## Results for films with (110) faces: density of states near the Fermi level and work function

VASP calculations at the BEEF-vdW level provide the density of states near the Fermi level and work function listed here for 8 films with (110) faces. All calculations start from structures relaxed with PBEsol.

<table>
<tr><th>crystal</th><th>crystal structure</th><th>film</th><th>DOS within 0.2 eV of the Fermi level (states/eV per atom)</th><th>work function (eV)</th></tr>
<tr><td>Fe2Co5Ni2Si(110)</td><td>P4/mmm</td><td>6.9 Å</td><td>1.03</td><td>4.83</td></tr>
<tr><td>Sc5NiAg4(110)</td><td>–</td><td>9 Å, Ag at the surface</td><td>1.03</td><td>3.63</td></tr>
<tr><td>Sc5NiCu2Ag2(110)</td><td>–</td><td>9 Å, Cu at the surface</td><td>1.01</td><td>3.49</td></tr>
<tr><td>Ta5CoMo4(110)</td><td>–</td><td>9 Å, Co at the surface</td><td>0.84</td><td>4.83</td></tr>
<tr><td>MnAlCo2(110)</td><td>Heusler</td><td>6.0 Å</td><td>0.84</td><td>4.85</td></tr>
<tr><td>Ta10CoNiMo8(110)</td><td>–</td><td>9 Å, Ni at the surface</td><td>0.81</td><td>4.81</td></tr>
<tr><td>Ta10CoPtMo8(110)</td><td>–</td><td>9 Å, Pt at the surface</td><td>0.74</td><td>4.87</td></tr>
<tr><td>NiGe(110)</td><td>Pnma</td><td>4.3 Å</td><td>0.70</td><td>4.95</td></tr>
</table>

- As a rule, a larger work function goes with a lower density of states near the Fermi level in this table, though not in every case.
- Compared with Sc5NiCu2Ag2(110), Fe2Co5Ni2Si(110) has the larger work function (4.83 eV against 3.49 eV), yet its density of states near the Fermi level, at 1.03 states/eV per atom against 1.01 states/eV per atom, is higher.
- A mean density of states near the Fermi level of 0.80 states/eV per atom is found for the 3 crystals that contain molybdenum, against 0.92 states/eV per atom for the others.